Density, Young's modulus, elastic constant C11 and bulk modulus in crystals of space group R-3m

The following table contains the density, Young's modulus, elastic constant C11 and bulk modulus of 13 crystals of space group R-3m. None of the values are measured. They were obtained from calculations with PET-MAD-S 1.6 in UPET.

<table>
<tr><th>crystal</th><th>density (g/cm³)</th><th>Young's modulus (GPa)</th><th>C11 (GPa)</th><th>bulk modulus (GPa)</th></tr>
<tr><td>CdAu4</td><td>16.4</td><td>41</td><td>121</td><td>108.91</td></tr>
<tr><td>ZrTa4C5</td><td>12.7</td><td>371</td><td>440</td><td>247.81</td></tr>
<tr><td>Ti2Ta2VC5</td><td>9.2</td><td>390</td><td>441</td><td>236.82</td></tr>
<tr><td>Zr4HfN5</td><td>8.4</td><td>326</td><td>376</td><td>210.00</td></tr>
<tr><td>ZrHfTi2N4</td><td>8.2</td><td>357</td><td>403</td><td>229.34</td></tr>
<tr><td>Nb5C2N3</td><td>7.9</td><td>261</td><td>386</td><td>263.68</td></tr>
<tr><td>Ge3Sn3N8</td><td>7.1</td><td>299</td><td>389</td><td>202.56</td></tr>
<tr><td>AlInTe2</td><td>5.8</td><td>55</td><td>77</td><td>39.96</td></tr>
<tr><td>MgIn</td><td>5.1</td><td>46</td><td>60</td><td>43.90</td></tr>
<tr><td>Sc4Te2Se</td><td>5.0</td><td>79</td><td>113</td><td>69.00</td></tr>
<tr><td>ZnCdC2N4</td><td>4.5</td><td>82</td><td>119</td><td>107.45</td></tr>
<tr><td>RbClF2</td><td>3.5</td><td>32</td><td>34</td><td>25.07</td></tr>
<tr><td>Cs2Rb2PCl</td><td>3.0</td><td>15</td><td>20</td><td>11.10</td></tr>
</table>

As a rule, though not without exceptions, the crystals whose elastic constant C11 is higher are also those whose Young's modulus is higher. Not every pair follows this rule. With 121 GPa against 77 GPa, CdAu4 has a higher elastic constant C11 than AlInTe2, but its Young's modulus is lower: 41 GPa compared with 55 GPa. Whether all of these crystals can be prepared is not something calculations of this kind can show. Some of them have so far been described only in theory.